### Point defects in crystals that contain oxygen: computed density of states near the Fermi level, distance to the site's neighbours and change in volume per atom

Using SIESTA with LDA, the density of states near the Fermi level, distance to the site's neighbours and change in volume per atom were calculated for 10 point defects in crystals that contain oxygen, and the table below gives the values.

| crystal | crystal structure | defect | DOS within 0.4 eV of the Fermi level (states/eV per atom) | mean distance to neighbours (Å) | change in volume (%) |
|---|---|---|---|---|---|
| TiIrO4 | Cmmm | 12.5% N | 0.288 | 1.95 | 0.9 |
| ZrTaPb2O6 | P4/mmm | 4.17% N | 0.327 | 2.00 | 0.0 |
| Ir3RuO8 | Cmmm | 6.25% F | 0.442 | 2.05 | 1.0 |
| Li3Ti4O8 | C2/m | 12.5% Hf | 0.243 | 2.07 | 2.2 |
| AlAgSb4O12 | P2/m | 12.5% Sn | 0.135 | 2.08 | -1.0 |
| Ru3WO8 | R-3 | 12.5% F | 0.549 | 2.08 | 1.8 |
| RuWO5 | Amm2 | 5% F | 0.217 | 2.12 | 0.8 |
| Sr2ZrRuO6 | I4/m | 8.33% F | 0.361 | 2.14 | 1.0 |
| Nb3S2O2 | Pm | 25% P | 0.422 | 2.44 | 0.8 |
| SnO | P4/nmm | 12.5% Tl | 0.114 | 2.50 | 0.1 |

Here, density of states near the Fermi level and distance to the site's neighbours vary without any clear connection between them. SnO with 12.5% Tl has the largest distance to the site's neighbours in the table, 2.50 Å, and TiIrO4 with 12.5% N the smallest distance to the site's neighbours, 1.95 Å.